Crystals of space group Cmcm that contain fluorine: band gaps

This table holds band gaps for 7 crystals of space group Cmcm that contain fluorine. The values come from PBEsol calculations run in GPAW. The geometries were taken from an earlier relaxation with PBE. Mean atomic masses are listed for reference. They follow from the formula alone. As usual for PBEsol, the calculated band gaps are likely smaller than the measured ones.

```
crystal	mean atomic mass (u)	band gap (eV)
Fe2OF3	31	0.000
Cd2SnF6	51	2.164
LiZnF3	26	4.215
CaLiF3	21	6.511
LiMgF3	18	6.925
AlF3	21	7.429
NaBF4	18	7.765
```

NaBF4 tops the table in band gap with 7.765 eV, while Fe2OF3 comes last with 0.000 eV. In most pairs, the crystal with the larger band gap has the lower mean atomic mass. Cd2SnF6 and Fe2OF3 go against this. The band gap is 2.164 eV for Cd2SnF6 and 0.000 eV for Fe2OF3, while the mean atomic mass is 51 u for Cd2SnF6 and 31 u for Fe2OF3, so Cd2SnF6 has the higher mean atomic mass despite its larger band gap.